The birefringence, electronic permittivity, static permittivity and mean nearest-neighbour distance of 9 crystals that contain oxygen, calculated at the r2SCAN+D3(BJ)-ATM level with the unnamed code, are listed in the table.

```
crystal,"birefringence, extraordinary less ordinary index",electronic relative permittivity,static relative permittivity,mean nearest-neighbour distance (Å)
BaZrO3 (cubic perovskite),0.00,4.48,52,2.272
Ba2ZrTiO6 (Fm-3m),0.00,5.13,105,2.177
Ba2TiSnO6 (Fm-3m),0.00,4.86,28,2.166
BaTiO3 (R3m),-0.10,5.33,43,2.055
LaAlO3 (R-3c),-0.01,4.40,26,2.023
TiSnO4 (I4_1md),0.15,5.35,83,1.968
AlAgO2 (P6_3/mmc),-0.11,5.32,10,1.961
SnO2 (P3_221),0.04,3.59,8,1.946
SiO2 (P3_221),0.01,2.40,5,1.611
```

A larger mean nearest-neighbour distance is generally accompanied by a higher static permittivity, although the trend is not strict. An exception is provided by Ba2TiSnO6 and TiSnO4: Ba2TiSnO6 has the larger mean nearest-neighbour distance (2.166 Å against 1.968 Å), yet its static permittivity is lower (28 against 83). Although the mean nearest-neighbour distances of TiSnO4 and SnO2 are almost equal, at 1.968 Å and 1.946 Å, their static permittivities differ markedly, at 83 and 8. With 105, the static permittivity of Ba2ZrTiO6 is the highest in the set. The lowest static permittivity, 5, is calculated for SiO2. The mean static permittivity is 65 for the 4 members that contain titanium and 20 for the remainder of the set.